### Calculated minimum direct gaps of crystals that contain cadmium

For 10 crystals that contain cadmium, the minimum direct gaps given below were calculated with PBE0@PBE in GPAW 26.7.0. The crystal structures had been relaxed beforehand with PBEsol. Unlike the other columns, the mean atomic mass comes from the formula, not from the calculations.

```
crystal             mean atomic mass (u)  minimum direct gap (eV)
ZnCd2HgTe4 (P-4m2)                 125.1                     1.86
Mg3CdSeS3 (P3m1)                    45.1                     3.85
ZnCd2HgS4 (P-4m2)                   77.4                     2.42
CdTeO4 (Pmn2_1)                     50.7                     3.55
Mg2Zn3Cd3O8 (P3m1)                  44.4                     2.39
Zn5CdS6 (P3m1)                      52.6                     3.49
BeCd2S3 (P3m1)                      55.0                     3.30
ZnCdSe2 (P-4m2)                     83.9                     2.46
Cd2TeSe (P3m1)                     107.8                     1.66
ZnCd2HgSe4 (P-4m2)                 100.8                     1.75
```

Mg3CdSeS3 has the largest minimum direct gap in the table, at 3.85 eV, and Cd2TeSe the smallest, at 1.66 eV. Crystals with a higher mean atomic mass tend to have a smaller minimum direct gap. One departure from this trend concerns Zn5CdS6 and Mg2Zn3Cd3O8. Although the mean atomic mass of Zn5CdS6 is higher (52.6 u versus 44.4 u), its minimum direct gap is larger (3.49 eV versus 2.39 eV). Along the series ZnCd2HgS4 2.42 eV, ZnCd2HgSe4 1.75 eV, ZnCd2HgTe4 1.86 eV, only one element changes, moving down a group, but the minimum direct gap does not change in one direction.